The distance to the site's neighbours and change in volume per atom of point defects in crystals that contain germanium

The table covers 11 point defects in crystals that contain germanium. Its columns give the distance to the site's neighbours and change in volume per atom. Every value comes from a calculation with r2SCAN in VASP 6.6.1.

| crystal | crystal structure | defect | mean distance to neighbours (Å) | change in volume (%) |
|---|---|---|---|---|
| Ge2SiN4 | P2_1/m | 6.25% O | 1.903 | 1.5 |
| GePb4C3 | P-4m2 | 8.33% B | 2.340 | -0.1 |
| Si13Ge | R3m | 2.56% P | 2.342 | -0.6 |
| Si3Ge | P-4m2 | As-doped, cell of 32 atoms | 2.431 | 0.0 |
| Ge | diamond | 6.25% As | 2.526 | 1.6 |
| Ru4SiGe3 | R3 | Bi-doped, cell of 32 atoms | 2.633 | 3.2 |
| CdGeAs2 | Aem2 | 12.5% Sb | 2.668 | 1.7 |
| NiRuSiGe | P2_1 | 25% Au | 2.744 | 3.1 |
| Ge2TeSe | Cm | 12.5% As | 2.839 | -2.5 |
| Ti2GeC | P6_3/mmc | 12.5% Al | 2.927 | 0.4 |
| Hf2Ge | I4/mcm | 6.25% Zr | 3.206 | 0.3 |

Knowing the distance to the site's neighbours of a crystal in this table says little about its change in volume per atom. Split the table in two. The 5 crystals that contain silicon average 2.411 Å in distance to the site's neighbours. The others average 2.751 Å.